**Point defects in crystals that contain aluminium: maximum atomic spin moment, maximum gap near the Fermi level and defect formation energy**

The table lists the maximum atomic spin moment, maximum gap near the Fermi level and defect formation energy of 7 point defects in crystals that contain aluminium, all calculated with PBEsol in SIESTA.

```json
[
  {"crystal": "AlF3", "crystal structure": "R-3c", "defect": "Al vacancy, cell of 31 atoms", "max. spin moment of an atom (μB)": 0.44, "max. gap near the Fermi level (eV)": 7.186, "defect formation energy (eV)": 3.35},
  {"crystal": "AlHO2", "crystal structure": "Pmn2_1", "defect": "H interstitial, cell of 33 atoms", "max. spin moment of an atom (μB)": 0.42, "max. gap near the Fermi level (eV)": 2.559, "defect formation energy (eV)": 3.78},
  {"crystal": "AlH3", "crystal structure": "Pnnm", "defect": "H vacancy (site 2 of 4), cell of 47 atoms", "max. spin moment of an atom (μB)": 0.22, "max. gap near the Fermi level (eV)": 1.639, "defect formation energy (eV)": 1.36},
  {"crystal": "LaYAl2O6", "crystal structure": "R32", "defect": "Al vacancy, cell of 39 atoms", "max. spin moment of an atom (μB)": 0.39, "max. gap near the Fermi level (eV)": 4.444, "defect formation energy (eV)": 12.34},
  {"crystal": "AlP", "crystal structure": "Imm2", "defect": "P vacancy, −1% biaxial strain in the (110) plane, cell of 31 atoms", "max. spin moment of an atom (μB)": 0.23, "max. gap near the Fermi level (eV)": 1.073, "defect formation energy (eV)": 2.85},
  {"crystal": "LiAlO2", "crystal structure": "P4_12_12", "defect": "Al vacancy, cell of 31 atoms", "max. spin moment of an atom (μB)": 0.65, "max. gap near the Fermi level (eV)": 4.147, "defect formation energy (eV)": 12.95},
  {"crystal": "Al2GaInN4", "crystal structure": "P-42m", "defect": "In vacancy, cell of 31 atoms", "max. spin moment of an atom (μB)": 0.56, "max. gap near the Fermi level (eV)": 1.286, "defect formation energy (eV)": 5.81}
]
```

As the maximum atomic spin moment grows, the defect formation energy tends to grow with it, though not in every case. Compare the Al vacancy in AlF3 and the Al vacancy in LaYAl2O6: the maximum atomic spin moment is 0.44 μB for the Al vacancy in AlF3 and 0.39 μB for the Al vacancy in LaYAl2O6, while the defect formation energy is 3.35 eV and 12.34 eV. Against the tendency, the defect formation energy of the Al vacancy in AlF3 is lower. At the top of the maximum atomic spin moment range stands the Al vacancy in LiAlO2 with 0.65 μB. At the bottom stands the H vacancy in AlH3 with 0.22 μB. Energies below refer to neutral defects, with atoms added or removed by exchange with the pure elements.